The table lists the change in volume per atom and distance to the site's neighbours of 10 point defects in crystals that contain nitrogen, all calculated with PBEsol in Quantum ESPRESSO 7.5.

```json
[
  {"crystal": "InN", "crystal structure": "wurtzite", "defect": "25% Cd", "change in volume (%)": 0.779, "mean distance to neighbours (Å)": 2.1984},
  {"crystal": "Ti3CrN4", "crystal structure": "Pm-3m", "defect": "12.5% Cl", "change in volume (%)": 8.448, "mean distance to neighbours (Å)": 2.3419},
  {"crystal": "NbN", "crystal structure": "WC type", "defect": "12.5% Sn, +0.75% biaxial strain in the (0001) plane", "change in volume (%)": 1.760, "mean distance to neighbours (Å)": 2.3634},
  {"crystal": "Si3N4", "crystal structure": "P6_3/m", "defect": "16.7% B", "change in volume (%)": -4.756, "mean distance to neighbours (Å)": 1.6142},
  {"crystal": "Ge3N4", "crystal structure": "Fd-3m", "defect": "12.5% Cl", "change in volume (%)": 11.987, "mean distance to neighbours (Å)": 2.5020},
  {"crystal": "Zn2SiGeN4", "crystal structure": "Pc", "defect": "12.5% S", "change in volume (%)": 8.948, "mean distance to neighbours (Å)": 2.3103},
  {"crystal": "Zr3Hf2CN4", "crystal structure": "R-3m", "defect": "16.7% Ta", "change in volume (%)": -1.287, "mean distance to neighbours (Å)": 2.2088},
  {"crystal": "Sc4AlN5", "crystal structure": "R-3m", "defect": "20% Si", "change in volume (%)": 13.693, "mean distance to neighbours (Å)": 2.7797},
  {"crystal": "Hf4N3", "crystal structure": "R3m", "defect": "Nb-doped, cell of 28 atoms", "change in volume (%)": -0.752, "mean distance to neighbours (Å)": 2.1966},
  {"crystal": "ZrN", "crystal structure": "rock salt", "defect": "25% B", "change in volume (%)": 4.426, "mean distance to neighbours (Å)": 2.3089}
]
```

We find the largest distance to the site's neighbours for Sc4AlN5 with 20% Si, at 2.7797 Å, and the smallest distance to the site's neighbours for Si3N4 with 16.7% B, at 1.6142 Å. Crystals with a larger change in volume per atom mostly have a larger distance to the site's neighbours as well. Zn2SiGeN4 with 12.5% S and NbN with 12.5% Sn break the tendency. The change in volume per atom is larger for Zn2SiGeN4 with 12.5% S (8.948 %, against 1.760 %), while the distance to the site's neighbours is smaller for Zn2SiGeN4 with 12.5% S (2.3103 Å, against 2.3634 Å).